How crystals of space group I-42m compare in elastic constant C11, elastic constant C13, shear modulus and elastic constant C33

For 16 crystals of space group I-42m, the elastic constant C11, elastic constant C13, shear modulus and elastic constant C33 were calculated with PBEsol in the unnamed plane-wave code, and the table gathers the results.

| crystal | C11 (GPa) | C13 (GPa) | shear modulus (GPa) | C33 (GPa) |
|---|---|---|---|---|
| Zn2AlAgO4 | 174.6 | 123.1 | 28.44 | 145 |
| Be2GaCuS4 | 136.2 | 72.3 | 49.57 | 141 |
| Be2AlCuS4 | 134.2 | 74.3 | 48.86 | 146 |
| Be2InCuS4 | 120.2 | 70.3 | 40.79 | 129 |
| Cu3AsS4 | 113.3 | 71.3 | 33.57 | 111 |
| Al2CuAgS4 | 107.6 | 71.0 | 27.07 | 105 |
| ZnCu2GeSe4 | 93.4 | 58.4 | 28.58 | 93 |
| Cu2HgSiSe4 | 92.2 | 59.2 | 25.07 | 85 |
| MgCu2GeTe4 | 68.7 | 42.8 | 19.53 | 66 |
| CdAu2GeTe4 | 65.3 | 46.7 | 14.79 | 61 |
| Cs3NbO8 | 63.8 | 15.6 | 11.56 | 41 |
| AlAgHg2Te4 | 59.2 | 39.5 | 15.61 | 56 |
| Li2HgSiSe4 | 55.5 | 28.5 | 14.11 | 44 |
| Li2HgSiTe4 | 43.0 | 22.6 | 10.02 | 35 |
| Li2HgPbTe4 | 36.7 | 21.6 | 6.78 | 29 |
| Tl2HgSiTe4 | 36.6 | 18.0 | 11.31 | 56 |

Across the table, shear moduli run from 6.78 GPa for Li2HgPbTe4 to 49.57 GPa for Be2GaCuS4. In most rows, elastic constant C33 and shear modulus move together: a higher elastic constant C33 usually comes with a higher shear modulus. One pair that goes against it is Zn2AlAgO4 and Be2InCuS4. Although Zn2AlAgO4 has the higher elastic constant C33, 145 GPa compared with 129 GPa, its shear modulus of 28.44 GPa is lower than the 40.79 GPa of Be2InCuS4. No simple trend in shear modulus appears down the group: Be2AlCuS4 48.86 GPa, Be2GaCuS4 49.57 GPa, Be2InCuS4 40.79 GPa. Among the 3 crystals that contain beryllium, the mean shear modulus is 46.41 GPa, compared with 18.96 GPa among the others. With elastic constants C33 of 145 GPa and 146 GPa, Zn2AlAgO4 and Be2AlCuS4 are almost level in elastic constant C33, but not in shear modulus, where they reach 28.44 GPa and 48.86 GPa.